For 7 films that contain indium, the mean nearest-neighbour distance and surface energy were calculated with CHGNet 0.3.0 using the chgnet package, and the results are collected in the following table.

```
crystal          crystal structure    film  mean nearest-neighbour distance (Å)  surface energy (J/m²)
K2InTl(110)                  F-43m   8.7 Å                                 3.35                  0.102
In2SbAs(11-20)                P3m1   6.7 Å                                 2.68                  0.135
GaInSbAs(11-20)               P3m1   8.7 Å                                 2.55                  0.163
AlInSbN(11-20)                P3m1   7.8 Å                                 2.12                  0.189
GaInP2(11-20)                  R3m   6.0 Å                                 2.39                  0.292
ScInN2(110)                 P4/mmm   4.6 Å                                 2.18                  0.347
InAlN2(010)                 Pmc2_1  11.6 Å                                 1.96                  0.818
```

The surface energy and the mean nearest-neighbour distance broadly move in opposite directions. Where the surface energy is higher, the mean nearest-neighbour distance is usually smaller. Comparing GaInP2(11-20) with AlInSbN(11-20) shows a departure from the tendency: GaInP2(11-20) has the higher surface energy (0.292 J/m² versus 0.189 J/m²) but the larger mean nearest-neighbour distance (2.39 Å versus 2.12 Å). At 3.35 Å, the mean nearest-neighbour distance of K2InTl(110) is largest among these crystals, and at 1.96 Å, that of InAlN2(010) is smallest.